**Calculated effective hole mass and minimum direct gap of sheets that contain selenium**

All the values in the table below come from calculations, not measurements: LDA in GPAW was used to work out the effective hole mass and minimum direct gap of 10 sheets that contain selenium. Before these calculations, the crystal structures were relaxed with a different method, PBE+D3(BJ).

\begin{tabular}{lrrr}
\hline
crystal & form & hole mass (mₑ) & minimum direct gap (eV) \\
\hline
Y2Bi2Te3Se3 & single layer & 0.45 & 1.563 \\
W2MoSe2S4 & 2 layers & 0.91 & 1.385 \\
Mo2Se3S & 3 layers & 0.96 & 1.102 \\
BiSb5Te6Se3 & single layer & 0.22 & 0.967 \\
Sn5SeS9 & 2 layers & 0.45 & 1.000 \\
Mo2TeSeS2 & 2 layers & 1.38 & 0.651 \\
Ga3InSe4 & 2 layers & 1.76 & 1.171 \\
GaIn5Te2Se4 & 2 layers & 1.33 & 0.773 \\
ZrSe2 & single layer & 0.16 & 1.016 \\
Bi3SbTe3Se3 & 2 layers & 0.28 & 0.541 \\
\hline
\end{tabular}

The largest effective hole mass in this table is that of Ga3InSe4, 1.76 mₑ, while the smallest is that of ZrSe2, 0.16 mₑ. There is no clear link between the effective hole mass and the minimum direct gap among these crystals.